For 12 crystals that contain bromine, the birefringence, minimum direct gap and density were computed with PBE+D3(BJ). The program used was VASP 6.6.1. The table summarises the results. Unlike the other columns, the mean atomic mass does not come from the calculations but from the formula of each crystal.

```
crystal,structure,mean atomic mass (u),"birefringence, extraordinary less ordinary index",minimum direct gap (eV),density (g/cm³)
KBr,CsCl type,59.5,0.00,4.37,3.20
CaBr2,rutile,66.6,0.03,4.44,3.35
CaBr2,CdI2 type,66.6,-0.08,4.65,3.46
LiBr,rock salt,43.4,0.00,5.24,3.70
MgBr2,CdI2 type,61.4,-0.09,4.38,3.87
RbBr,CsCl type,82.7,0.00,4.28,3.96
Ca2I3Br,P3m1,90.1,-0.08,4.20,3.99
Sr2I3Br,P3m1,106.0,-0.06,3.99,4.15
CsBr,CsCl type,106.4,0.00,4.46,4.42
SbBr3,R-3,90.4,-0.31,2.29,4.45
CdBr2,R-3m,90.7,-0.17,2.91,5.19
LuScBr2O2,P4mm,68.6,-0.22,3.82,6.14
```

In most cases, a crystal whose density is higher has a birefringence that is lower. The tendency does not hold for every pair. Compare CsBr and CaBr2 (CdI2 type): CsBr has the higher density (4.42 g/cm³ against 3.46 g/cm³), while its birefringence is higher (0.00 against -0.08). Among these crystals, the birefringence is highest for CaBr2 (rutile) and lowest for SbBr3, with values of 0.03 and -0.31 respectively.